### Computed minimum direct gap and ionisation energy for films with (11-20) faces that contain arsenic

For 12 films with (11-20) faces that contain arsenic, the minimum direct gap and ionisation energy were calculated with PBEsol using VASP. The results are tabulated below.

```
crystal,crystal structure,film,minimum direct gap (eV),ionisation energy (eV)
BeGeAs2(11-20),R3m,7.6 Å,0.64,4.979
BeGeAsP(11-20),R3m,7.5 Å,0.75,5.107
In20As3P15N2(11-20),–,"10 Å, N at the surface",0.76,5.073
AlBAsN(11-20),R3m,9.8 Å,0.88,4.711
Ga2In3As5(11-20),R3m,8.4 Å,0.97,4.955
Ga2InAs3(11-20),P3m1,8.2 Å,1.06,4.963
Al2GaAs3(11-20),P3m1,8.0 Å,1.34,5.257
Ga2In2SbAsP2(11-20),–,"8 Å, Sb at the surface",1.46,5.030
Al2In3As2P3(11-20),R3m,8.2 Å,1.49,5.322
In4As2PN(11-20),R3m,4.1 Å,1.55,5.361
In3As2P(11-20),P3m1,4.3 Å,1.66,5.193
Ga5AsP4(11-20),R3m,3.9 Å,1.93,5.499
```

- Where the minimum direct gap was larger, the ionisation energy was usually higher too.
- Against this, Ga2InAs3(11-20) had a larger minimum direct gap than BeGeAsP(11-20) (1.06 eV and 0.75 eV), while its ionisation energy was lower (4.963 eV and 5.107 eV).
- The 7 crystals that contain phosphorus had a mean ionisation energy of 5.226 eV. The others had a mean of 4.973 eV.